Below are 10 films that contain cadmium. For each, the ionisation energy, electron affinity and band gap were calculated with LDA, using GPAW. The crystal structures had been relaxed beforehand with PBE.

<table>
<tr><th>crystal</th><th>crystal structure</th><th>film</th><th>ionisation energy (eV)</th><th>electron affinity (eV)</th><th>band gap (eV)</th></tr>
<tr><td>ZnCd2Te3(11-20)</td><td>P3m1</td><td>4.6 Å</td><td>5.615</td><td>3.5</td><td>2.123</td></tr>
<tr><td>CdHgAsI(11-20)</td><td>R3m</td><td>9.2 Å</td><td>5.526</td><td>4.5</td><td>1.072</td></tr>
<tr><td>CdTe(110)</td><td>zinc blende</td><td>7.0 Å</td><td>5.516</td><td>4.2</td><td>1.310</td></tr>
<tr><td>CdSb(001)</td><td>Pbca</td><td>4.4 Å</td><td>4.673</td><td>3.7</td><td>1.012</td></tr>
<tr><td>Sr3Cd3Ge3Te8Se4(100)</td><td>–</td><td>13 Å, Se at the surface</td><td>5.597</td><td>4.9</td><td>0.667</td></tr>
<tr><td>ZnCdHgTe3(010)</td><td>Imm2</td><td>9.2 Å</td><td>5.357</td><td>4.4</td><td>0.963</td></tr>
<tr><td>CdZnS2(11-20)</td><td>P3m1</td><td>4.0 Å</td><td>6.510</td><td>4.0</td><td>2.492</td></tr>
<tr><td>Cd2HgTe3(100)</td><td>I-4m2</td><td>9.4 Å</td><td>5.374</td><td>4.4</td><td>0.973</td></tr>
<tr><td>CdHgSeS(11-20)</td><td>–</td><td>8 Å, Se at the surface</td><td>5.744</td><td>4.8</td><td>0.939</td></tr>
<tr><td>CdSe(10-10)</td><td>wurtzite</td><td>15.2 Å</td><td>5.965</td><td>5.1</td><td>0.870</td></tr>
</table>

Among these crystals, the band gap of CdZnS2(11-20) is largest, namely 2.492 eV. That of Sr3Cd3Ge3Te8Se4(100) is smallest, namely 0.667 eV. An inverse trend is visible. Crystals with a larger electron affinity mostly show a smaller band gap.

CdTe(110) is an exception. Its electron affinity is larger than that of CdSb(001) (4.2 eV against 3.7 eV). Yet its band gap, 1.310 eV, is larger than that of CdSb(001), 1.012 eV. The mean band gap is 1.859 eV among the 3 crystals that contain zinc. It is 0.978 eV among all other entries.